## Table of net spin moment per atom and degree of spin polarisation near the Fermi level for crystals that contain platinum

I calculated the net spin moment per atom and degree of spin polarisation near the Fermi level of 9 crystals that contain platinum with LDA, using SIESTA, and the table lists the results. The structures used here had been relaxed beforehand with rev-vdW-DF2, not with the method of the calculations themselves. I did not calculate the mean atomic mass: it follows from the formula alone.

```
crystal,structure,mean atomic mass (u),net moment per atom (μB),degree of spin polarisation (%)
CrPtS4,P2/m,63,0.40,42.68
VPtSe3S,P3m1,86,0.20,77.04
VPt2Se3S3,P3m1,86,0.13,73.79
VPtSnSe6,P3m1,93,0.14,71.66
VPtSe4,P-3m1,94,0.20,76.66
CrPtSe4,P-3m1,94,0.40,59.64
CrPtSe4,P2/m,94,0.42,32.36
PtReSe4,P3m1,116,0.14,61.40
CrPtTe4,P2/m,126,0.46,18.71
```

The highest degree of spin polarisation near the Fermi level in the table belongs to VPtSe3S (77.04 %), the lowest to CrPtTe4 (18.71 %). A larger net spin moment per atom mostly goes with a lower degree of spin polarisation near the Fermi level in this table.

Compare VPtSe3S and VPt2Se3S3. Although the net spin moment per atom of VPtSe3S (0.20 μB) is larger than that of VPt2Se3S3 (0.13 μB), the degree of spin polarisation near the Fermi level of VPtSe3S (77.04 %) is higher than that of VPt2Se3S3 (73.79 %). I also find the tendency broken by VPtSe4 and VPtSnSe6. The net spin moment per atom of VPtSe4 is larger, 0.20 μB compared with 0.14 μB for VPtSnSe6, but its degree of spin polarisation near the Fermi level is higher, at 76.66 % against 71.66 %. Among the crystals that contain chromium, 4 in all, the degree of spin polarisation near the Fermi level averages 38.35 %. The remaining crystals average 72.11 %. In the series CrPtS4 42.68 %, CrPtSe4 (P2/m) 32.36 %, CrPtTe4 18.71 % a single element is replaced by the next one down its group each time, and each replacement lowers the degree of spin polarisation near the Fermi level.